## Density, mean nearest-neighbour distance, lattice parameter c and band gap calculated for crystals of space group I-42d

Here the density, mean nearest-neighbour distance, lattice parameter c and band gap of 8 crystals of space group I-42d are shown. Each value was calculated in SIESTA, with PBE+D3 as the method.

\begin{tabular}{lrrrr}
\hline
crystal & density (g/cm³) & mean nearest-neighbour distance (Å) & c (Å) & band gap (eV) \\
\hline
MgZnO2 & 4.1 & 1.9900 & 9.2905 & 2.1 \\
LiGaTe2 & 4.6 & 2.6778 & 12.0404 & 1.7 \\
LiInTe2 & 4.8 & 2.7489 & 12.8155 & 1.5 \\
MgSnP2 & 3.4 & 2.5420 & 11.6035 & 1.3 \\
AlAgTe2 & 5.3 & 2.6791 & 12.0492 & 1.3 \\
MgSiP2 & 2.3 & 2.3351 & 10.1824 & 1.3 \\
GaAgTe2 & 5.8 & 2.6951 & 12.1988 & 0.3 \\
ZnSnAs2 & 5.4 & 2.5162 & 11.8741 & 0.0 \\
\hline
\end{tabular}

The lowest density in this set, 2.3 g/cm³, belongs to MgSiP2, and the highest density, 5.8 g/cm³, belongs to GaAgTe2. It can be seen that lattice parameter c and density mostly rise together: the crystals with a larger lattice parameter c usually have a higher density. Not all crystals follow the trend, as LiInTe2 and ZnSnAs2 show. The lattice parameter c is larger for LiInTe2 (12.8155 Å versus 11.8741 Å), but the density of LiInTe2, 4.8 g/cm³, is lower than that of ZnSnAs2, 5.4 g/cm³. A mean density of 3.3 g/cm³ is found for the 3 crystals that contain magnesium, and one of 5.2 g/cm³ for all the others.